Results for crystals of two elements: Fermi velocity and density of states near the Fermi level

PBE calculations in GPAW 26.7.0 give the Fermi velocity and density of states near the Fermi level shown below for 14 crystals of two elements. Prior to these runs, each structure was relaxed with PBEsol. The column of mean atomic mass needs no calculation, since the formula fixes it.

```
crystal    structure  mean atomic mass (u)  mean Fermi velocity (×10⁵ m/s)  DOS within 0.2 eV of the Fermi level (states/eV per atom)
LiPd         WC type                 56.68                           7.675                                                      0.301
Fe3Co         P4/mmm                 56.62                           3.122                                                      0.649
NiSi        P6_3/mmc                 43.39                           7.127                                                      0.475
CoPd3     Cu3Au type                 94.55                           2.545                                                      1.516
MnRu3           R-3m                 89.54                           2.825                                                      1.774
NiGe     zinc blende                 65.66                           7.873                                                      0.523
NbW3            Cmmm                161.11                           7.464                                                      0.407
CuIr         WC type                127.88                           3.016                                                      1.191
InAg3     Cu3Au type                109.61                          12.681                                                      0.289
HgTe           I-4m2                164.09                          11.170                                                      0.386
NiCu3          P-6m2                 62.33                           5.512                                                      0.506
NiTe2      CdI2 type                104.63                           6.102                                                      0.524
HfRh3     Cu3Au type                121.81                           4.417                                                      0.853
RuGe2       fluorite                 82.11                           4.579                                                      0.806
```

With 12.681 ×10⁵ m/s, InAg3 tops the table in Fermi velocity. At the bottom is CoPd3, with 2.545 ×10⁵ m/s. Broadly, a crystal with a higher density of states near the Fermi level has a lower Fermi velocity. One case against the tendency is NiGe versus NiSi: density of states near the Fermi level 0.523 states/eV per atom against 0.475 states/eV per atom, but Fermi velocity 7.873 ×10⁵ m/s against 7.127 ×10⁵ m/s, so the Fermi velocity of NiGe is higher.